This entry collects minimum direct gaps of 16 crystals of three elements. We calculated everything with PBEsol+D3(BJ), using VASP. The structures used here were relaxed with PBE first. Mean atomic mass comes straight from the formula, not from the calculations.

```
crystal	structure	mean atomic mass (u)	minimum direct gap (eV)
Hg5PbS6	Pm	117	0.5
Cs6Br4O	R-3c	103	1.8
SrIF	P4/nmm	78	4.2
AlInAs2	R3m	73	0.3
Al2Ga3As5	Imm2	64	0.7
SrBrF	P4/nmm	62	4.8
MgZnSe2	P3m1	62	1.4
Ga5As2P3	R3m	59	0.8
Mg6ZnSe7	R-3m	55	1.3
ZnSnO3	R-3	46	1.3
InAlN2	P3m1	42	0.3
AlInO3	Cc	38	2.3
Al2InN3	P3m1	35	1.1
Mg6ZnS7	R-3m	31	2.2
Al2CS	R3m	25	1.7
Mg6ZnO7	R-3m	23	3.2
```

Where only one element changes down a group, the minimum direct gap goes down every time: Mg6ZnO7 3.2 eV, Mg6ZnS7 2.2 eV, Mg6ZnSe7 1.3 eV. Knowing the mean atomic mass here doesn't tell you much about the minimum direct gap. Mean minimum direct gap: 0.6 eV for the 3 crystals that contain arsenic, 2.0 eV for all others.